Volume per atom and density across crystals of space group Amm2

The table below collects the volume per atom and density for 8 crystals of space group Amm2, computed with PBEsol in Quantum ESPRESSO 7.5. The mean atomic mass column isn't a calculated result, since it simply follows from the formula. So keep in mind that some of these crystals exist only on paper. Calculations of this kind cannot say whether all of them can be made.

\begin{tabular}{lrrr}
\hline
crystal & mean atomic mass (u) & volume per atom (Å³) & density (g/cm³) \\
\hline
Ir5Ru3 & 158.04 & 13.78 & 19.04 \\
Zr5Hf5Pt6 & 157.44 & 19.03 & 13.74 \\
Ta5NbC3N3 & 89.64 & 11.57 & 12.86 \\
AlGa2InAs4 & 72.62 & 24.07 & 5.01 \\
ZrSnPb2O6 & 72.03 & 14.06 & 8.51 \\
Al3GaSb3P & 68.37 & 26.70 & 4.25 \\
MnNi & 56.82 & 10.79 & 8.75 \\
TaNbO5 & 50.55 & 13.69 & 6.13 \\
\hline
\end{tabular}

If we look down the density column, Ir5Ru3 has the highest density, 19.04 g/cm³, while Al3GaSb3P has the lowest density, 4.25 g/cm³. Broadly, crystals with a higher density also have a higher mean atomic mass, though not every pair follows this. Not every pair fits. With 8.75 g/cm³, MnNi has a higher density than AlGa2InAs4 (5.01 g/cm³), and still its mean atomic mass of 56.82 u is lower than that of AlGa2InAs4, 72.62 u. Because density is mean atomic mass over volume per atom, heavier atoms can be offset by more space. That is what happens for AlGa2InAs4: its volume per atom is 24.07 Å³, against 10.79 Å³ for MnNi, so it is the less dense of the two.